### Films that contain indium: electron affinity and minimum direct gap

Here we collect the electron affinity and minimum direct gap of 12 films that contain indium. The values come from calculations with PBEsol+D3, run in GPAW. A separate relaxation with PBE gave the crystal structures used here.

| crystal | crystal structure | film | electron affinity (eV) | minimum direct gap (eV) |
|---|---|---|---|---|
| GaInAs2(11-20) | R3m | 10.6 Å | 4.25 | 0.70 |
| In3Sb2As(100) | Imm2 | 9.2 Å | 3.83 | 0.78 |
| In3AsP2(100) | I-4m2 | 4.3 Å | 3.54 | 1.68 |
| GaIn4As5(010) | Imm2 | 10.8 Å | 4.23 | 0.60 |
| GaIn2AsP2(010) | Imm2 | 8.3 Å | 4.13 | 0.92 |
| In2AsP(11-20) | R3m | 10.7 Å | 4.28 | 0.75 |
| CuInS2(110) | I-42d | 7.9 Å | 4.50 | 0.65 |
| AlIn2AsP2(11-20) | P3m1 | 4.2 Å | 3.56 | 2.02 |
| InCuSe2(110) | I-42d | 8.3 Å | 4.49 | 0.57 |
| InCuO2(11-20) | R-3m | 10.1 Å | 4.50 | 0.20 |
| GaInSbAs(11-20) | R3m | 4.4 Å | 3.64 | 1.52 |
| AlGaInAs3(11-20) | P3m1 | 4.2 Å | 3.72 | 1.72 |

In this table, the minimum direct gap of AlIn2AsP2(11-20) is the largest, at 2.02 eV. That of InCuO2(11-20) is the smallest, at 0.20 eV. The electron affinity tends to fall as the minimum direct gap rises. When the minimum direct gap is larger, the electron affinity is mostly smaller. In2AsP(11-20) and GaIn4As5(010) break the pattern. The minimum direct gap is 0.75 eV for In2AsP(11-20) and 0.60 eV for GaIn4As5(010). The electron affinity is 4.28 eV for In2AsP(11-20) and 4.23 eV for GaIn4As5(010), so that of In2AsP(11-20) is larger. The mean minimum direct gap is 0.47 eV for the 3 crystals that contain copper. It is 1.19 eV for the remaining ones.